## Calculated formation energy, mean nearest-neighbour distance and band gap for crystals of four elements

The table lists the formation energy, mean nearest-neighbour distance and band gap of 12 crystals of four elements, calculated with LAK in VASP 6.6.1.

```
crystal,structure,formation energy (eV/atom),mean nearest-neighbour distance (Å),band gap (eV)
SrTiAl2O6,R32,-3.10,1.9198,2.0
HfSi2SnO8,I-4m2,-2.98,1.7062,3.9
ZrHfPb2O6,P4/mmm,-2.86,2.2493,2.9
HfPbSO2,P4/mmm,-2.33,2.3430,2.1
CsLiSO,P3m1,-1.10,2.1565,1.2
AlGaCdSe4,I-4,-0.87,2.4590,2.4
TiCrCN,P4/mmm,-0.85,2.1354,0.0
TiAlMo2C2,P6_3/mmc,-0.49,2.2506,0.0
GaIn3As2P2,Pmm2,-0.45,2.5374,0.8
GaIn2AsP2,P3m1,-0.44,2.5119,0.6
Al3BAs2P2,Pm,-0.40,2.2401,1.4
AlGa4Sb4As,Cm,-0.30,2.6303,0.5
```

The mean nearest-neighbour distance of AlGa4Sb4As, 2.6303 Å, is the largest value in the table, and that of HfSi2SnO8, 1.7062 Å, is the smallest. As a tendency, the mean nearest-neighbour distance increases with the formation energy, so crystals with a higher formation energy mostly show a larger mean nearest-neighbour distance. Al3BAs2P2 and AlGaCdSe4 break the pattern. The formation energy is -0.40 eV/atom for Al3BAs2P2 and -0.87 eV/atom for AlGaCdSe4, yet the mean nearest-neighbour distance of Al3BAs2P2, 2.2401 Å, is smaller than the 2.4590 Å of AlGaCdSe4.